Here we give calculated volume per atom and band gap for 19 crystals that contain chlorine. All values come from AM05 runs in VASP.

```json
[
  {"crystal": "Li2TaNbN2Cl2 (P-6m2)", "volume per atom (Å³)": 13.46, "band gap (eV)": 0.00},
  {"crystal": "Cs2YAgCl6 (Fm-3m)", "volume per atom (Å³)": 30.55, "band gap (eV)": 3.73},
  {"crystal": "AlCl3 (R-3c)", "volume per atom (Å³)": 20.53, "band gap (eV)": 3.36},
  {"crystal": "Cu2ClF (P4/mmm)", "volume per atom (Å³)": 13.62, "band gap (eV)": 0.00},
  {"crystal": "KCl (rock salt)", "volume per atom (Å³)": 32.03, "band gap (eV)": 5.15},
  {"crystal": "CdHgAsCl (P3m1)", "volume per atom (Å³)": 30.19, "band gap (eV)": 0.00},
  {"crystal": "Sc3Ge2Cl (P-3m1)", "volume per atom (Å³)": 20.54, "band gap (eV)": 0.00},
  {"crystal": "Cs2MoCl6 (Fm-3m)", "volume per atom (Å³)": 32.22, "band gap (eV)": 0.00},
  {"crystal": "NaHgCl2 (P4/mmm)", "volume per atom (Å³)": 25.14, "band gap (eV)": 0.00},
  {"crystal": "CaCl2 (fluorite)", "volume per atom (Å³)": 24.84, "band gap (eV)": 4.84},
  {"crystal": "CdHgSbCl (P3m1)", "volume per atom (Å³)": 34.14, "band gap (eV)": 0.00},
  {"crystal": "Cs2WCl6 (Fm-3m)", "volume per atom (Å³)": 31.69, "band gap (eV)": 0.00},
  {"crystal": "Na2ClF (P4/mmm)", "volume per atom (Å³)": 18.53, "band gap (eV)": 5.22},
  {"crystal": "LiTaNCl (P-6m2)", "volume per atom (Å³)": 13.65, "band gap (eV)": 0.00},
  {"crystal": "CdHgPCl (P3m1)", "volume per atom (Å³)": 28.27, "band gap (eV)": 0.00},
  {"crystal": "TlCl (rock salt)", "volume per atom (Å³)": 33.22, "band gap (eV)": 2.42},
  {"crystal": "NaCuCl2 (P4/mmm)", "volume per atom (Å³)": 18.62, "band gap (eV)": 0.29},
  {"crystal": "TiNbCl6 (Fm-3m)", "volume per atom (Å³)": 27.49, "band gap (eV)": 0.00},
  {"crystal": "Li2ClF (P4/mmm)", "volume per atom (Å³)": 13.00, "band gap (eV)": 6.58}
]
```

Of all entries, CdHgSbCl has the largest volume per atom, at 34.14 Å³, and Li2ClF the smallest, at 13.00 Å³. For these crystals, knowing the band gap says little about the volume per atom. Averaged over the 3 entries that contain lithium, the volume per atom is 13.37 Å³. For the rest it is 26.35 Å³.